# Density, formation energy and volume per atom of crystals that contain hafnium

For 11 crystals that contain hafnium, the table gives the density, formation energy and volume per atom as calculated in GPAW at the PBE+D3(BJ) level.

<table>
<tr><th>crystal</th><th>density (g/cm³)</th><th>formation energy (eV/atom)</th><th>volume per atom (Å³)</th></tr>
<tr><td>ZrHf3Se5S3 (P3m1)</td><td>6.653</td><td>-1.4760</td><td>23.2</td></tr>
<tr><td>ZrHf4Se10 (C2/m)</td><td>7.275</td><td>-1.3385</td><td>24.3</td></tr>
<tr><td>HfTiBrN2Cl (Pm)</td><td>5.444</td><td>-1.6841</td><td>18.8</td></tr>
<tr><td>HfW2S6 (P3m1)</td><td>7.394</td><td>-1.0676</td><td>18.4</td></tr>
<tr><td>HfWSe4 (P-6m2)</td><td>8.574</td><td>-0.7933</td><td>21.9</td></tr>
<tr><td>HfVW2S8 (Pmm2)</td><td>6.536</td><td>-1.0189</td><td>18.1</td></tr>
<tr><td>ZrHfO4 (P-3m1)</td><td>6.567</td><td>-3.2502</td><td>14.1</td></tr>
<tr><td>ZrHf3Se8 (P-1)</td><td>7.173</td><td>-1.3378</td><td>24.3</td></tr>
<tr><td>HfTaTe2S2 (P2/m)</td><td>8.043</td><td>-0.9534</td><td>23.4</td></tr>
<tr><td>HfTeSe (P-6m2)</td><td>8.073</td><td>-0.9029</td><td>26.4</td></tr>
<tr><td>HfTiCl8 (P2)</td><td>3.253</td><td>-1.8181</td><td>26.0</td></tr>
</table>

Crystals with a higher formation energy mostly have a higher density as well. HfVW2S8 and ZrHf4Se10 run counter to this tendency. The formation energy of HfVW2S8 (-1.0189 eV/atom) exceeds that of ZrHf4Se10 (-1.3385 eV/atom), whereas the density of HfVW2S8 (6.536 g/cm³) is lower than that of ZrHf4Se10 (7.275 g/cm³).